## Computed electron affinity, minimum direct gap and mean nearest-neighbour distance of films with (010) faces that contain phosphorus

Using GPAW with PBE, the electron affinity, minimum direct gap and mean nearest-neighbour distance were calculated for 17 films with (010) faces that contain phosphorus, and the table below presents them side by side.

```
crystal	crystal structure	film	electron affinity (eV)	minimum direct gap (eV)	mean nearest-neighbour distance (Å)
BaPSe3(010)	P2_1/c	8.1 Å	4.171	0.21	2.43
P2Te3(010)	Pnma	5.8 Å	4.468	0.46	2.54
In3AsP2(010)	Imm2	19.2 Å	4.441	0.57	2.58
Al3AsP2(010)	Imm2	5.9 Å	5.115	0.63	2.38
Al4InAs2P3(010)	Cm	6.0 Å	4.939	0.69	2.40
In3SbAsP(010)	Cm	6.6 Å	4.394	0.89	2.64
CdP2(010)	Pna2_1	8.2 Å	4.139	0.89	2.33
AlIn2AsP2(010)	Imm2	12.4 Å	3.970	1.21	2.46
Al2In3As4P(010)	Cm	8.4 Å	3.912	1.27	2.49
Al6SbAs4P(010)	Cm	12.3 Å	4.296	1.28	2.45
ZnSnAsP(010)	Cc	4.1 Å	4.234	1.31	2.42
Al4SbAsP2(010)	Cm	8.1 Å	4.227	1.31	2.41
Al3BP4(010)	Cm	7.4 Å	3.975	1.65	2.16
Al2GaAsP2(010)	Imm2	11.7 Å	4.230	1.71	2.39
MgSiP2(010)	Pna2_1	12.1 Å	3.929	1.79	2.30
Al2In2BP5(010)	Cm	3.8 Å	3.821	1.89	2.19
Al2AsP(010)	Cm	4.0 Å	3.731	2.21	2.34
```

Of all the crystals in the table, Al2AsP(010) has the largest minimum direct gap, at 2.21 eV, whereas BaPSe3(010) has the smallest minimum direct gap, at 0.21 eV. On the whole, the minimum direct gap and the electron affinity move in opposite directions: where the minimum direct gap is larger, the electron affinity is mostly smaller, with some exceptions. Compare In3SbAsP(010) with BaPSe3(010): In3SbAsP(010) has the larger minimum direct gap, 0.89 eV against 0.21 eV, while its electron affinity of 4.394 eV is larger than the 4.171 eV of BaPSe3(010). Another case runs against the tendency too. The minimum direct gap of Al2GaAsP2(010) is larger than that of AlIn2AsP2(010), 1.71 eV as against 1.21 eV, but Al2GaAsP2(010) shows a larger electron affinity, 4.230 eV as opposed to 3.970 eV. A mean minimum direct gap of 1.39 eV is found for the 10 crystals that contain aluminium, against 0.87 eV for all the rest.